# Calculated lattice parameter a, Fermi velocity and density of states near the Fermi level of crystals of space group F-43m

The table below lists 11 crystals of space group F-43m with their lattice parameter a, Fermi velocity and density of states near the Fermi level. All values were calculated with PBE in SIESTA.

<table>
<tr><th>crystal</th><th>a (Å)</th><th>mean Fermi velocity (×10⁵ m/s)</th><th>DOS within 0.2 eV of the Fermi level (states/eV per atom)</th></tr>
<tr><td>AlNiAgRu</td><td>6.1070</td><td>2.525</td><td>1.109</td></tr>
<tr><td>Mn2NiSi</td><td>5.6829</td><td>1.308</td><td>0.839</td></tr>
<tr><td>CaLiAlAg</td><td>6.8671</td><td>4.685</td><td>0.571</td></tr>
<tr><td>LuYZnOs</td><td>6.8489</td><td>5.266</td><td>0.548</td></tr>
<tr><td>NiCu2Ag</td><td>5.9429</td><td>5.685</td><td>0.457</td></tr>
<tr><td>TaWMo2</td><td>6.4082</td><td>7.244</td><td>0.438</td></tr>
<tr><td>AlNiCu2</td><td>5.7691</td><td>7.988</td><td>0.409</td></tr>
<tr><td>Zn2HgSn</td><td>6.9023</td><td>11.430</td><td>0.376</td></tr>
<tr><td>MgGaAgPt</td><td>6.4450</td><td>10.072</td><td>0.326</td></tr>
<tr><td>Li2TlAu</td><td>6.6448</td><td>10.225</td><td>0.310</td></tr>
<tr><td>Li2GaAu</td><td>6.2414</td><td>10.385</td><td>0.298</td></tr>
</table>

Among these crystals, Zn2HgSn has the highest Fermi velocity (11.430 ×10⁵ m/s) and Mn2NiSi the lowest (1.308 ×10⁵ m/s). Crystals with a higher density of states near the Fermi level tend to have a lower Fermi velocity, though not in every case.

An example that breaks the pattern: Zn2HgSn (density of states near the Fermi level 0.376 states/eV per atom, Fermi velocity 11.430 ×10⁵ m/s) and Li2TlAu (density of states near the Fermi level 0.310 states/eV per atom, Fermi velocity 10.225 ×10⁵ m/s). Although the density of states near the Fermi level of Zn2HgSn is higher, its Fermi velocity is higher. Crystals that contain nickel (4 of them) have a mean Fermi velocity of 4.377 ×10⁵ m/s, whereas the other crystals average 8.472 ×10⁵ m/s.